Table of effective electron mass and shear modulus for crystals of space group P-3m1

Calculated values of effective electron mass and shear modulus are given below for 14 crystals of space group P-3m1. All were obtained with LDA in CP2K.

```
crystal	electron mass (mₑ)	shear modulus (GPa)
Sc2InN3	0.503	130.85
Sc2Se3	0.503	12.06
CaH2O2	0.461	25.56
Sc2Ge2Te5	0.437	24.96
Y2InN3	0.403	101.62
KTlBr2	0.340	7.64
ScGa2InO6	0.307	84.25
CdH2O2	0.301	27.06
Ga2InBiO6	0.239	64.52
Sc2Ge2Se5	0.231	25.60
SiGe	0.217	58.79
Al2Cd2Se5	0.117	19.50
In2SeS	0.083	16.25
GaInSe2	0.069	16.13
```

The shear modulus and the effective electron mass do not appear to be related in any clear way here.